Calculations with SevenNet-l3i5 in SevenNet provided the density and mean nearest-neighbour distance of the 7 crystals of space group P-62m collected in the following table.

```
crystal      density (g/cm³)  mean nearest-neighbour distance (Å)
YGaSn                  6.466                                2.877
Sc12MnCoTe4            4.894                                2.818
Zr6Ga2Ni               6.819                                2.793
Cs3NbAl2C3             4.761                                2.549
ZrFeP                  6.932                                2.481
Ni6Ge2P                8.298                                2.303
Co2NiRhP2              8.145                                2.272
```

In general, the density tends to be lower where the mean nearest-neighbour distance is larger. YGaSn and Cs3NbAl2C3 do not follow the tendency. The mean nearest-neighbour distance is 2.877 Å for YGaSn and 2.549 Å for Cs3NbAl2C3, so larger for YGaSn, while the density of YGaSn (6.466 g/cm³) is higher than that of Cs3NbAl2C3 (4.761 g/cm³). On average, the density is 7.792 g/cm³ for the 3 crystals that contain phosphorus and 5.735 g/cm³ for the others.